**Crystals that contain barium compared by volume per atom and net spin moment per atom**

This table covers 7 crystals that contain barium. Its columns hold the volume per atom and net spin moment per atom, which we obtain from vdW-DF-cx calculations in SIESTA.

```
crystal,structure,volume per atom (Å³),net moment per atom (μB)
Ba3CdFe2O6,C2/m,15.79,0.6
Ba2LaRuO6,C2/m,15.59,0.3
Ba2LaRuO6,P-1,15.58,0.3
Ba2LaRuO6,R-3,15.58,0.3
Ba2SrCdFe2O6,C2/m,15.18,0.5
BaSr2CdFe2O6,Cm,14.54,0.5
Ba2MnWO6,Fm-3m,13.76,0.5
```

Ba3CdFe2O6 has the largest volume per atom in the table, 15.79 Å³, and Ba2MnWO6 has the smallest volume per atom, 13.76 Å³. Across the table, the volume per atom and the net spin moment per atom vary without a clear pattern between them. On average, the volume per atom is 15.58 Å³ for the 3 crystals that contain lanthanum and 14.82 Å³ for the others.